**Lattice parameter a, density and band gap of crystals with the zinc-blende structure**

For 10 crystals with the zinc-blende structure, the lattice parameter a, density and band gap below were calculated with vdW-DF-C09 in SIESTA. Mean atomic masses are taken from the formula and were not calculated.

| crystal | a (Å) | density (g/cm³) | mean atomic mass (u) | band gap (eV) |
|---|---|---|---|---|
| GaN | 4.5247 | 6.00 | 41.9 | 1.67 |
| TaC | 4.8014 | 11.58 | 96.5 | 0.00 |
| BeSe | 5.1664 | 4.24 | 44.0 | 3.09 |
| GaP | 5.4937 | 4.03 | 50.3 | 1.57 |
| SiGe | 5.5935 | 3.82 | 50.4 | 0.62 |
| GaAs | 5.7090 | 5.16 | 72.3 | 0.25 |
| GaSb | 6.1685 | 5.42 | 95.7 | 0.00 |
| HgSe | 6.2092 | 7.76 | 139.8 | 0.00 |
| GaBi | 6.3888 | 7.10 | 139.4 | 0.00 |
| CdTe | 6.5135 | 5.77 | 120.0 | 0.70 |

Lattice parameter a and mean atomic mass mostly rise together here. SiGe runs against this: its lattice parameter a is larger than that of TaC (5.5935 Å against 4.8014 Å), but its mean atomic mass is lower (50.4 u against 96.5 u). GaSb and HgSe have nearly the same lattice parameter a (6.1685 Å and 6.2092 Å) but clearly different mean atomic mass: 95.7 u against 139.8 u. The lattice parameter a increases at every step of the series GaN 4.5247 Å, GaP 5.4937 Å, GaAs 5.7090 Å, GaSb 6.1685 Å, GaBi 6.3888 Å, where one element moves down a group. CdTe has the largest lattice parameter a in the table (6.5135 Å), and GaN has the smallest (4.5247 Å).